Crystals of two elements: minimum direct gap and effective electron mass

The minimum direct gap and effective electron mass of 8 crystals of two elements in this table come from TASK calculations in GPAW 26.7.0. The crystal structures were relaxed beforehand with r2SCAN+D3(BJ). The atomic mass column is taken from the chemical formula alone.

```
crystal            mean atomic mass (u)  minimum direct gap (eV)  electron mass (mₑ)
SnS2 (CdI2 type)                  60.94                    2.712                0.51
GaSe (C2/m)                       74.35                    2.614                0.31
SnSe2 (CdI2 type)                 92.22                    1.906                0.37
SeI2 (rutile)                    110.92                    1.461                0.70
HgS (P3_221)                     116.33                    2.266                0.46
TeI2 (rutile)                    127.13                    1.375                1.01
HgSe (P3_221)                    139.78                    1.513                0.41
HgTe (P3_221)                    164.09                    1.277                0.30
```

Of all crystals here, TeI2 has the largest effective electron mass and HgTe the smallest. No clear trend links the mean atomic mass to the effective electron mass in these crystals. Replacing one element by the next in its group lowers the effective electron mass at each step: HgS 0.46 mₑ, HgSe 0.41 mₑ, HgTe 0.30 mₑ.